## Calculated distance to the site's neighbours and substitution energy across arsenic-doped crystals

Using MACE-MPA-0+D3(BJ) in MACE 0.3.16, we calculated the distance to the site's neighbours and substitution energy of 19 arsenic-doped crystals, and the results are listed below.

| crystal | crystal structure | defect | mean distance to neighbours (Å) | substitution energy (eV) |
|---|---|---|---|---|
| GaIn7TeSe7 | P3m1 | As-doped, cell of 64 atoms | 2.609 | 1.446 |
| In2SeS | R3m | As-doped, cell of 32 atoms | 2.610 | 1.452 |
| BaSi2 | P4_332 | As-doped, cell of 24 atoms | 2.569 | -0.431 |
| ZnO | zinc blende | As-doped, cell of 32 atoms | 2.308 | 4.619 |
| SbSI | Pnma | As-doped, cell of 24 atoms | 2.720 | 1.415 |
| GaInSeS | R3m | As-doped, cell of 28 atoms | 2.443 | 1.508 |
| GaInTeSe | P3m1 | As-doped, cell of 32 atoms | 2.615 | 1.299 |
| Ca3SnO | Pm-3m | As-doped, cell of 40 atoms | 3.399 | -0.269 |
| Pt2Bi2O7 | Fd-3m | As-doped, cell of 44 atoms | 2.420 | 0.931 |
| BiI | C2/m | As-doped, cell of 24 atoms | 2.801 | 0.331 |
| Ga2In2TeSe3 | P3m1 | As-doped, cell of 32 atoms | 2.595 | 1.265 |
| ZnCdSeS | Pmm2 | As-doped, cell of 32 atoms | 2.478 | 1.776 |
| La2O3 | P-3m1 | As-doped, cell of 30 atoms | 2.806 | 6.840 |
| W2TeSe2S | P3m1 | As-doped, cell of 24 atoms | 2.539 | 1.116 |
| Cd3TeSe2 | P3m1 | As-doped, cell of 54 atoms | 2.585 | 1.280 |
| Ga4TeSe3 | P3m1 | As-doped, +2.4% biaxial strain in the (0001) plane, cell of 32 atoms | 2.453 | 1.193 |
| SiS2 | Ibam | As-doped, cell of 36 atoms | 2.341 | 1.866 |
| HfSnSe3S | P3m1 | As-doped, cell of 24 atoms | 2.634 | 1.798 |
| WMoSe4 | P-6m2 | As-doped, cell of 24 atoms | 2.544 | 1.315 |

There is no obvious link between substitution energy and distance to the site's neighbours among these crystals. The highest substitution energy in the table belongs to As-doped La2O3 (6.840 eV). The lowest substitution energy belongs to As-doped BaSi2 (-0.431 eV).